Point defects in crystals that contain cadmium: change in volume per atom and maximum atomic spin moment

Listed below are 7 point defects in crystals that contain cadmium with their change in volume per atom and maximum atomic spin moment, as calculated with r2SCAN+rVV10 in the unnamed code.

```
crystal,crystal structure,defect,change in volume (%),max. spin moment of an atom (μB)
CdTe,wurtzite,"Fe-doped, cell of 36 atoms",-1.2,3.44
InCd2AgS4,I-42m,"Ti-doped, cell of 40 atoms",-0.7,0.73
Cd2Si2As3P,C2,"Ge-doped, cell of 32 atoms",1.0,0.20
TaGaCd2P4,Pmm2,"Ge-doped, cell of 32 atoms",0.2,0.12
Cd5HgSe5S,R3,"Sb-doped, cell of 48 atoms",0.9,0.31
Cd2TeSe,P-4m2,"V-doped, cell of 32 atoms",-0.9,2.41
Ga4CdO7,C2/c,"Hg-doped, cell of 24 atoms",2.1,0.47
```

Of the crystals listed, Fe-doped CdTe had the largest maximum atomic spin moment, 3.44 μB, and Ge-doped TaGaCd2P4 had the smallest maximum atomic spin moment, 0.12 μB. The table showed a tendency for crystals of larger maximum atomic spin moment to have a smaller change in volume per atom. An exception was Hg-doped Ga4CdO7: its maximum atomic spin moment of 0.47 μB was larger than the 0.12 μB of Ge-doped TaGaCd2P4, yet its change in volume per atom, 2.1 %, was larger than that of Ge-doped TaGaCd2P4, 0.2 %.